## Sheets that contain selenium: electron affinity and ionisation energy

For 11 sheets that contain selenium, we calculated the electron affinity and ionisation energy with r2SCAN+rVV10, running VASP 6.6.1. Here is what came out. For the geometry, we relied on structures relaxed earlier with rev-vdW-DF2.

```
crystal                                 form  electron affinity (eV)  ionisation energy (eV)
GeSe                            single layer                     3.3                    4.60
SnSe                                3 layers                     3.6                    4.57
WSe2           turned 180°, Se over a hollow                     3.7                    5.27
WTeSe                               2 layers                     3.8                    4.95
WMoSe4                          single layer                     3.8                    5.43
Sb4Te5Se                        single layer                     4.3                    5.09
PtSnSe4                         single layer                     4.6                    6.23
MgIn2Se4                            2 layers                     4.7                    5.62
Ti2Tl2AsPSe10                       2 layers                     4.9                    5.90
MnPSe3                              2 layers                     5.0                    5.11
ZrSn2Se6                        single layer                     5.7                    6.21
```

The ionisation energy is highest for PtSnSe4 and lowest for SnSe, with values of 6.23 eV and 4.57 eV. On the whole, the electron affinity follows the ionisation energy upward, although some crystals may not fit the trend. The trend does not hold for PtSnSe4 compared with MnPSe3. With 6.23 eV against 5.11 eV, PtSnSe4 has the higher ionisation energy, but its electron affinity of 4.6 eV is smaller than that of MnPSe3, which is 5.0 eV.